The table holds 11 crystals of space group P31m. It lists their lattice parameter a, elastic constant C13, minimum direct gap and minimum optical phonon frequency. VASP was used to compute these with PBE.

```
crystal       a (Å)  C13 (GPa)  minimum direct gap (eV)  min. optical phonon at Γ (cm⁻¹)
Cd6TeSe2S3   7.5123       32.5                     0.50                             37.3
ZrSi5C6      5.5591       93.5                     1.40                            165.6
Al3Ga2InSb6  7.6821       20.5                     0.19                             40.5
Al5InP6      6.8145       39.2                     2.09                             85.7
Al3Ga2InP6   6.8164       35.5                     1.57                             83.8
Si5SnC6      5.4928       53.2                     2.47                            188.0
Al5GaN6      5.4419       93.2                     3.62                            202.2
MgZn5O6      5.6938       91.6                     1.12                             97.2
Si5PbC6      5.5303       50.6                     2.53                            156.4
Sc5AlN6      6.3264      102.6                     0.75                            208.6
Si5Sn        6.8980       28.7                     0.43                             76.1
```

Crystals with a higher minimum optical phonon frequency mostly have a higher elastic constant C13 as well. This is a tendency, not a strict rule. An exception: Al3Ga2InSb6 has a minimum optical phonon frequency of 40.5 cm⁻¹, above the 37.3 cm⁻¹ of Cd6TeSe2S3. Its elastic constant C13, 20.5 GPa, is lower than the 32.5 GPa of Cd6TeSe2S3.

Whether each of these crystals can be made remains open. Such calculations do not answer it. Some exist only on paper.